**Computed Debye temperature and volume per atom of crystals of two elements**

This table holds calculated Debye temperature and volume per atom for 8 crystals of two elements. The calculations used SevenNet-l3i5 and were run in SevenNet. Unlike the other columns, the mean atomic mass follows from the formula alone and needs no calculation.

```
crystal   structure  elastic Debye temperature (K)  mean atomic mass (u)  volume per atom (Å³)
Pd3Rh    Cu3Au type                            308                105.54                 15.15
AlPd7        I4/mmm                            290                 96.49                 15.19
InNi3        I4/mmm                            324                 72.72                 13.00
Mn3Pd    Cu3Au type                            386                 67.81                 11.90
PtSi4          Ccce                            287                 61.48                 15.75
FeCo3    Cu3Au type                            439                 58.16                 11.17
Mo6C5          C2/m                            428                 57.80                 11.28
Fe2Ni          Cmcm                            324                 56.79                 11.58
```

The highest Debye temperature in the table belongs to FeCo3 (439 K), the lowest to PtSi4 (287 K). Where the volume per atom is larger, the Debye temperature is mostly lower. Against this trend, Mn3Pd has a Debye temperature of 386 K, which is higher than the 324 K of Fe2Ni, although its volume per atom of 11.90 Å³ is larger than the 11.58 Å³ of Fe2Ni.